## Tantalum vacancies in crystals that contain carbon: maximum shift of a host atom and density of states near the Fermi level

For 9 tantalum vacancies in crystals that contain carbon, the maximum shift of a host atom and density of states near the Fermi level were calculated with r2SCAN in the unnamed plane-wave code and are given in the table.

```
crystal    crystal structure                                                                  defect  max. shift of a host atom (Å)  DOS within 0.4 eV of the Fermi level (states/eV per atom)
TaC                rock salt                                            Ta vacancy, cell of 31 atoms                           0.07                                                      0.302
TaWC                    P3m1                                            Ta vacancy, cell of 26 atoms                           0.08                                                      0.413
HfTa2NbC4               C2/m                                            Ta vacancy, cell of 31 atoms                           0.13                                                      0.234
ZrTaC2                  R-3m                                            Ta vacancy, cell of 27 atoms                           0.13                                                      0.221
TaNb3C3                  R3m  Ta vacancy, +1.5% biaxial strain in the (0001) plane, cell of 27 atoms                           0.13                                                      0.488
TiTaCN                   R3m                                            Ta vacancy, cell of 27 atoms                           0.16                                                      0.261
TaNbCN                  Pmm2                      Ta vacancy (next to 4 C and 2 N), cell of 31 atoms                           0.18                                                      0.446
Ta4GeC3                P-43m                                            Ta vacancy, cell of 63 atoms                           0.36                                                      0.399
Ta2CN                   P3m1                      Ta vacancy (next to 3 C and 1 N), cell of 35 atoms                           0.64                                                      0.383
```

Among the crystals listed, the maximum shift of a host atom is largest for the Ta vacancy in Ta2CN at 0.64 Å and smallest for the Ta vacancy in TaC at 0.07 Å. The density of states near the Fermi level and the maximum shift of a host atom do not appear to be related in any clear way here. The 3 crystals that contain nitrogen have a mean maximum shift of a host atom of 0.33 Å, the others one of 0.15 Å.